## Crystals of space group P4mm: calculated density and volume per atom

The table below lists the density and volume per atom of 13 crystals of space group P4mm, calculated at the PBE level with VASP. The mean atomic mass is not a calculated result but follows directly from the chemical formula.

\begin{tabular}{lrrr}
\hline
crystal & mean atomic mass (u) & density (g/cm³) & volume per atom (Å³) \\
\hline
S & 32.1 & 1.97 & 27.0 \\
ScAl3F & 29.0 & 2.06 & 23.4 \\
K3RuW & 80.4 & 2.82 & 47.4 \\
Sc3B2N & 28.4 & 3.38 & 14.0 \\
CaZrB2 & 38.2 & 4.13 & 15.4 \\
Ga3InSe2 & 80.3 & 4.74 & 28.1 \\
La3N2 & 88.9 & 5.42 & 27.2 \\
Ga2PdTe2 & 100.2 & 5.48 & 30.4 \\
ScSn3Se & 96.0 & 5.74 & 27.8 \\
KNbMo3 & 84.0 & 6.19 & 22.5 \\
Cd2BiO2 & 93.2 & 7.11 & 21.8 \\
TiNi3C & 47.2 & 7.13 & 11.0 \\
SmTa3Cl2 & 127.4 & 9.29 & 22.8 \\
\hline
\end{tabular}

A higher density is mostly found in crystals whose mean atomic mass is also higher. Not all pairs follow the trend. For La3N2, the mean atomic mass is higher than for TiNi3C (88.9 u against 47.2 u), while the density of La3N2 (5.42 g/cm³) is lower than that of TiNi3C (7.13 g/cm³). Although its atoms are heavier, La3N2 is the less dense of the two because they take up more room, with a volume per atom of 27.2 Å³ against 11.0 Å³ for TiNi3C. An additional exception appears for S and Sc3B2N, where the higher mean atomic mass belongs to S (32.1 u, as opposed to 28.4 u) even though the density of S is lower (1.97 g/cm³ compared with 3.38 g/cm³). The volume per atom accounts for the order of the densities. With 27.0 Å³ against 14.0 Å³, the atoms of S occupy more space than those of Sc3B2N, which makes S the less dense crystal despite its heavier atoms. The density ranges from 1.97 g/cm³ for S to 9.29 g/cm³ for SmTa3Cl2.